# Calculated electron affinity and ionisation energy for films that contain carbon

The table lists the electron affinity and ionisation energy of 13 films that contain carbon, calculated with LDA in CP2K.

| crystal | crystal structure | film | electron affinity (eV) | ionisation energy (eV) |
|---|---|---|---|---|
| Mg2C(111) | antifluorite | 9.4 Å | 1.946 | 2.8 |
| RbC2N3(100) | – | 9 Å, N at the surface | 2.162 | 6.5 |
| RbAsC2N2(100) | – | 9 Å, As at the surface | 2.358 | 4.8 |
| RbPC2N2(100) | – | 9 Å, P at the surface | 2.384 | 5.3 |
| SiC(10-10) | wurtzite | 16.1 Å, H-capped | 2.439 | 4.9 |
| Al2CS(11-20) | R3m | 3.4 Å | 2.779 | 4.8 |
| Ti2C(001) | Fd-3m | 4.3 Å | 3.919 | 4.0 |
| Si2Ge2SnC(100) | Imm2 | 3.8 Å | 4.196 | 5.1 |
| GeSn2C(11-20) | R3m | 7.8 Å | 4.203 | 4.3 |
| Si3Ge2C(11-20) | P3m1 | 3.6 Å | 4.431 | 5.0 |
| SiGePbC(11-20) | P3m1 | 7.6 Å | 4.660 | 4.7 |
| CdCN2(10-10) | R-3m | 6.1 Å | 4.963 | 5.5 |
| Si5SnC6(10-10) | P31m | 4.8 Å | 5.248 | 5.4 |

RbC2N3(100) has the highest ionisation energy in the table, 6.5 eV, and Mg2C(111) has the lowest ionisation energy, 2.8 eV. The electron affinity does not follow the ionisation energy in any clear way here. RbPC2N2(100) and Si5SnC6(10-10) have nearly the same ionisation energy, 5.3 eV and 5.4 eV, but clearly different electron affinities: 2.384 eV and 5.248 eV.